## Computed surface energy, work function and density of states near the Fermi level across films with (0001) faces

Listed below are the surface energy, work function and density of states near the Fermi level of 8 films with (0001) faces. The numbers come from calculations with PBEsol as the method and ABINIT 10.8.3 as the code.

```
crystal       crystal structure    film  surface energy (J/m²)  work function (eV)  DOS within 0.2 eV of the Fermi level (states/eV per atom)
Li(0001)                   R-3m  22.3 Å                    0.6                3.30                                                      0.507
Sc(0001)                    hcp   5.1 Å                    1.3                3.41                                                      2.987
Cd(0001)                    hcp  13.2 Å                    0.3                3.98                                                      0.220
MgAl2(0001)           CdI2 type  21.5 Å                    1.1                4.08                                                      0.430
Pt2Si3(0001)           P6_3/mmc  18.0 Å                    1.3                4.35                                                      0.314
Ag(0001)                   R-3m  14.0 Å                    1.0                4.55                                                      0.298
IrRu2(0001)           CdI2 type  13.2 Å                    3.2                5.29                                                      1.162
Rh(0001)                    hcp  15.2 Å                    2.4                5.38                                                      1.750
```

As a rule, where the density of states near the Fermi level is higher, the surface energy is higher too. Li(0001) and Pt2Si3(0001) go against this tendency: Li(0001) has the higher density of states near the Fermi level (0.507 states/eV per atom against 0.314 states/eV per atom), yet its surface energy is lower, 0.6 J/m² against 1.3 J/m².